This table gives calculated values of the formation energy, Young's modulus and bulk modulus for 19 crystals that contain silver, obtained with PET-OMat-S in UPET 0.3.1. The mean atomic masses are determined by the formulas, not by the calculations. A calculated result does not establish that a crystal can be made, and some of the crystals considered here exist only on paper.

```
crystal	structure	formation energy (eV/atom)	Young's modulus (GPa)	mean atomic mass (u)	bulk modulus (GPa)
NiAgIr2	P4/mmm	0.41	213.9	137.8	221
Ta4Al3Co8Ag	I4/mmm	-0.24	166.0	86.5	184
AgPt	R-3m	-0.06	149.4	151.5	159
Ni3Ag4Rh	R3m	0.23	126.8	88.8	135
CoCu2Ag	P-6m2	0.21	114.9	73.5	132
Mn2ZnAg	P4/mmm	0.18	105.8	70.8	86
Cu4AgPt	Cm	-0.02	102.1	92.9	146
AlCo2Ag3	P2/m	0.18	89.3	78.1	107
Al2NiCu4Ag	R3m	-0.15	88.4	59.3	133
NdFeAgSi3	P-6m2	-0.22	83.9	65.4	97
Ni3Cu2AgGe2	Pmm2	-0.03	79.7	69.5	132
Li4CuAgAs2	R3m	-0.47	66.5	43.6	59
In4NiAg	P4/mmm	-0.08	66.0	104.3	53
Li4In2CoAg	R3m	-0.16	54.7	53.0	48
Li3GdAg4	Im-3m	-0.14	40.9	76.2	42
Na6LiAgS4	C2/m	-0.99	36.5	31.7	28
CdAg2SiTe4	Ama2	-0.10	21.6	108.3	33
Al2AgSn2Sb	P-6m2	0.16	19.4	86.8	53
Cs5AgSe3	P-62m	-0.89	5.6	112.1	11
```

There is a general tendency for the Young's modulus to be higher where the bulk modulus is higher. Ni3Cu2AgGe2 and Mn2ZnAg run against this tendency. Although the bulk modulus of Ni3Cu2AgGe2 is higher, 132 GPa as against 86 GPa, its Young's modulus (79.7 GPa) is lower than that of Mn2ZnAg (105.8 GPa).

The mean bulk modulus is 44 GPa for the 4 crystals that contain lithium and 112 GPa for all others. The bulk modulus is highest for NiAgIr2 (221 GPa) and lowest for Cs5AgSe3 (11 GPa).